Defect formation energy and maximum atomic spin moment computed for point defects in crystals that contain oxygen

This section treats 6 point defects in crystals that contain oxygen. The table gives their defect formation energy and maximum atomic spin moment, each computed with rVV10 in the unnamed code.

| crystal | crystal structure | defect | defect formation energy (eV) | max. spin moment of an atom (μB) |
|---|---|---|---|---|
| Cu2SO4 | Fddd | S-on-Cu antisite, cell of 28 atoms | 0.954 | 0.326 |
| SnO | Pmn2_1 | H interstitial, +2.4% biaxial strain in the (010) plane, cell of 33 atoms | 1.028 | 0.059 |
| CrO3 | Ama2 | Cr vacancy, cell of 31 atoms | 2.017 | 0.406 |
| MgO | rock salt | Mg vacancy, cell of 53 atoms | 2.365 | 0.170 |
| Bi2SeO5 | Aem2 | Bi vacancy (site 2 of 3), cell of 31 atoms | 6.276 | 0.527 |
| GeSnO4 | P-3m1 | Ge vacancy, cell of 23 atoms | 9.061 | 0.456 |

The Ge vacancy in GeSnO4 shows the highest defect formation energy in the table (9.061 eV), while the S-on-Cu antisite in Cu2SO4 shows the lowest (0.954 eV). The defect formation energy and the maximum atomic spin moment largely move together: where the defect formation energy is higher, the maximum atomic spin moment is usually larger too. Compare the H interstitial in SnO with the S-on-Cu antisite in Cu2SO4. The defect formation energy of the H interstitial in SnO is higher (1.028 eV against 0.954 eV), while its maximum atomic spin moment is smaller (0.059 μB against 0.326 μB).